Here we collect calculated elastic constant C11, formation energy, Young's modulus and elastic constant C13 for 12 crystals of space group P4/mmm. The calculations used WC and were run in SIESTA 5.4.2.

```
crystal,C11 (GPa),formation energy (eV/atom),Young's modulus (GPa),C13 (GPa)
Cs2AuBiBr6,63,-1.24,25.13,12
SrCaPI,63,-1.36,60.46,11
SrCaPBr,69,-1.60,69.76,11
SrCaPCl,73,-1.73,74.55,11
BaCa2PbS,86,-1.15,56.63,8
Y2ZnRh,124,-0.60,88.93,67
Cd3BN3,210,0.01,95.61,76
Sr2ZrPbO6,242,-2.56,195.92,67
Ba2ZrPbO6,243,-2.67,207.53,69
Mg3BN3,273,-1.04,138.23,51
Al2NiRu,308,-0.70,280.91,133
YScN2,359,-2.14,331.03,89
```

The Young's modulus and the elastic constant C11 tend to go together in this table: a higher Young's modulus usually comes with a higher elastic constant C11. SrCaPBr and BaCa2PbS go against this trend. SrCaPBr has the higher Young's modulus of the two (69.76 GPa against 56.63 GPa), yet its elastic constant C11 (69 GPa) is lower than that of BaCa2PbS (86 GPa). Down the group, the elastic constant C11 falls steadily: SrCaPCl 73 GPa, SrCaPBr 69 GPa, SrCaPI 63 GPa. The 4 crystals that contain calcium have a mean elastic constant C11 of 73 GPa, compared with 228 GPa for the others.